## Density and density of states near the Fermi level computed for crystals that contain tungsten

What follows is a table of density and density of states near the Fermi level for 8 crystals that contain tungsten, computed with PBEsol in GPAW.

| crystal | density (g/cm³) | DOS within 0.2 eV of the Fermi level (states/eV per atom) |
|---|---|---|
| W4N3 (I4/mmm) | 16.90 | 0.68 |
| WMo (Amm2) | 14.98 | 0.54 |
| V2W3 (C2/m) | 14.81 | 0.64 |
| ZrW2N3 (P-3m1) | 13.22 | 0.44 |
| WC (wurtzite) | 13.17 | 0.24 |
| WSiGe (I4mm) | 11.12 | 0.16 |
| NbW2Si6 (Fmmm) | 8.45 | 0.27 |
| NbWO5 (Amm2) | 6.33 | 0.44 |

Of the crystals in the table, W4N3 has the highest density (16.90 g/cm³) and NbWO5 the lowest density (6.33 g/cm³). On the whole, the density of states near the Fermi level goes up with the density: where the density is higher, the density of states near the Fermi level is mostly higher too. An example that does not fit is WC, whose density of 13.17 g/cm³ is higher than the 6.33 g/cm³ of NbWO5, while its density of states near the Fermi level, at 0.24 states/eV per atom, is lower than the 0.44 states/eV per atom of NbWO5.